Calculated minimum direct gaps of crystals that contain germanium

We compute the minimum direct gaps of 10 crystals that contain germanium with HSE06, using the unnamed plane-wave code, and collect the results in the table below. A preceding relaxation with PBEsol provides the crystal structures used here. We derive the mean atomic mass from each formula, independently of the calculations.

| crystal | structure | minimum direct gap (eV) | mean atomic mass (u) |
|---|---|---|---|
| SiGeO4 | P-3m1 | 5.82 | 27.5 |
| GeO2 | P3_121 | 5.13 | 34.9 |
| HfSiGe2O8 | Cmm2 | 4.16 | 40.0 |
| GeO2 | rutile | 3.54 | 34.9 |
| GeO2 | Pa-3 | 2.90 | 34.9 |
| GeSnO4 | Cmmm | 2.81 | 42.6 |
| Ge3PbO8 | Cmmm | 2.06 | 46.1 |
| ZnBeGeSnP4 | I-4 | 1.88 | 48.7 |
| Si3Ge | Cm | 1.18 | 39.2 |
| NaGeI3 | cubic perovskite | 0.34 | 95.3 |

A larger minimum direct gap mostly goes with a lower mean atomic mass in this set. One exception is HfSiGe2O8: its minimum direct gap is larger than that of GeO2 (Pa-3) (4.16 eV against 2.90 eV), yet its mean atomic mass is higher (40.0 u against 34.9 u). The table spans minimum direct gap values between 0.34 eV, for NaGeI3, and 5.82 eV, for SiGeO4.